For 7 crystals of space group Pbam, we calculated the maximum atomic spin moment, formation energy and volume per atom with PBE, using VASP 6.6.1. The results are collected in the table. You do not need a calculation for the mean atomic mass: it is determined by the formula alone.

```
crystal      mean atomic mass (u)  max. spin moment of an atom (μB)  formation energy (eV/atom)  volume per atom (Å³)
Lu5In4Ni2                     132                              0.00                      -0.522                 22.24
LuCoB4                         46                              0.00                      -0.633                  9.12
V2MnC2                         36                              1.25                      -0.194                  8.83
Li2Mn3C2                       29                              1.64                       0.064                  9.09
Li4Sc5Cr2                      32                              2.70                       0.305                 20.47
Mn2CuIr5Si2                   119                              3.71                      -0.222                 14.41
Ca5Mn2Sb6                      80                              3.74                      -0.634                 29.41
```

- With 0.305 eV/atom, the formation energy of Li4Sc5Cr2 is the highest in this table. The formation energy of Ca5Mn2Sb6, -0.634 eV/atom, is the lowest.
- As a tendency, a crystal with a higher mean atomic mass has a lower formation energy.
- One exception is Lu5In4Ni2, whose mean atomic mass of 132 u is higher than the 80 u of Ca5Mn2Sb6, whilst its formation energy, -0.522 eV/atom, is higher than -0.634 eV/atom.
- A further exception appears when Mn2CuIr5Si2 is compared with LuCoB4. The mean atomic mass of Mn2CuIr5Si2 is higher, at 119 u versus 46 u, while the formation energy of Mn2CuIr5Si2 is higher, at -0.222 eV/atom versus -0.633 eV/atom.

With PBE, calculated volumes tend to be slightly larger than measured ones, which makes the densities slightly too low.